# The mean nearest-neighbour distance, maximum zone-centre phonon frequency without LO shift and elastic constant C13 of crystals of space group P-6m2

Here I collect 8 crystals of space group P-6m2 together with their mean nearest-neighbour distance, maximum zone-centre phonon frequency without LO shift and elastic constant C13. All values come from my own PET-OMat-S calculations in UPET.

```
crystal    mean nearest-neighbour distance (Å)  max. phonon at Γ, no LO shift (cm⁻¹)  C13 (GPa)
In2CuAg                                  2.845                                173.51      24.70
Sr2Zn5Cd5                                2.869                                188.58      35.08
Sc2InBi3                                 3.043                                198.44      38.84
Ru3Ge2                                   2.490                                296.79     127.99
Fe7Si4                                   2.320                                423.00     107.66
TaCrN2                                   2.125                                663.64      90.40
TiWCS                                    2.245                                666.20     132.69
W2MoC3                                   2.205                                722.87     171.15
```

I find the highest maximum zone-centre phonon frequency without LO shift for W2MoC3, at 722.87 cm⁻¹, and the lowest for In2CuAg, at 173.51 cm⁻¹. Where the elastic constant C13 is higher, the maximum zone-centre phonon frequency without LO shift is mostly higher as well. Compare Ru3Ge2 and TaCrN2. The elastic constant C13 is 127.99 GPa for Ru3Ge2 and 90.40 GPa for TaCrN2, the maximum zone-centre phonon frequency without LO shift 296.79 cm⁻¹ and 663.64 cm⁻¹. Here the crystal with the higher elastic constant C13 has the lower maximum zone-centre phonon frequency without LO shift, contrary to the trend.